Point defects in crystals that contain molybdenum: maximum shift of a host atom and outward shift of the neighbours

The table lists the maximum shift of a host atom and outward shift of the neighbours of 9 point defects in crystals that contain molybdenum, calculated with SevenNet-l3i5+D3(BJ) in SevenNet 0.13.0.

```json
[
  {"crystal": "W2MoSi6", "crystal structure": "C222", "defect": "Si vacancy (next to 1 Mo, 5 Si and 4 W), cell of 35 atoms", "max. shift of a host atom (Å)": 0.2, "mean outward shift of neighbours (Å)": -0.058},
  {"crystal": "WMoTe2S2", "crystal structure": "P-6m2", "defect": "S-on-W antisite, cell of 24 atoms", "max. shift of a host atom (Å)": 0.1, "mean outward shift of neighbours (Å)": 0.086},
  {"crystal": "Mo2Se3S", "crystal structure": "P3m1", "defect": "Mo vacancy (next to 3 S and 3 Se), cell of 23 atoms", "max. shift of a host atom (Å)": 0.1, "mean outward shift of neighbours (Å)": -0.046},
  {"crystal": "MoSeS", "crystal structure": "P-6m2", "defect": "S vacancy, cell of 23 atoms", "max. shift of a host atom (Å)": 0.1, "mean outward shift of neighbours (Å)": 0.086},
  {"crystal": "MoS2", "crystal structure": "R3m", "defect": "S vacancy (site 1 of 2), +1.5% biaxial strain in the (0001) plane, cell of 35 atoms", "max. shift of a host atom (Å)": 0.1, "mean outward shift of neighbours (Å)": 0.062},
  {"crystal": "WMoTeSe3", "crystal structure": "P3m1", "defect": "W vacancy, cell of 23 atoms", "max. shift of a host atom (Å)": 0.1, "mean outward shift of neighbours (Å)": -0.056},
  {"crystal": "WMoTeS3", "crystal structure": "P3m1", "defect": "Te vacancy (next to 3 Mo), cell of 35 atoms", "max. shift of a host atom (Å)": 0.0, "mean outward shift of neighbours (Å)": 0.017},
  {"crystal": "W3MoS8", "crystal structure": "Pmm2", "defect": "S vacancy (site 4 of 4), cell of 23 atoms", "max. shift of a host atom (Å)": 0.0, "mean outward shift of neighbours (Å)": 0.038},
  {"crystal": "WMoSe2S2", "crystal structure": "Pm", "defect": "Mo-on-W antisite (next to 4 S and 2 Se), cell of 24 atoms", "max. shift of a host atom (Å)": 0.0, "mean outward shift of neighbours (Å)": 0.002}
]
```

Knowing the maximum shift of a host atom of a crystal in this table says little about its outward shift of the neighbours.